### Crystals of space group C2/m that contain oxygen, formation energy and band gap

For 10 crystals of space group C2/m that contain oxygen I calculated the formation energy and band gap with PBE, using Quantum ESPRESSO 7.5. The results are in the table below.

```
crystal     formation energy (eV/atom)  band gap (eV)
LaAlSi2O7                      -2.9881            4.4
LiTaO3                         -2.6676            4.3
Y2O3                           -3.5455            4.0
YGaO3                          -2.7009            2.8
HfTiZn2O6                      -2.4724            2.4
KCu7O4                         -0.5004            0.8
WMoO6                          -1.9769            0.3
Co2PdPtO4                      -0.8382            0.0
Rb8NbGaO8                      -1.4100            0.0
MgZn2Hg2O5                     -0.9951            0.0
```

- Where the formation energy is higher, the band gap is usually smaller.
- One exception is KCu7O4: its formation energy is higher than that of Rb8NbGaO8 (-0.5004 eV/atom against -1.4100 eV/atom), yet its band gap is larger (0.8 eV against 0.0 eV).
- Of all entries, KCu7O4 has the highest formation energy, at -0.5004 eV/atom, and Y2O3 has the lowest, at -3.5455 eV/atom.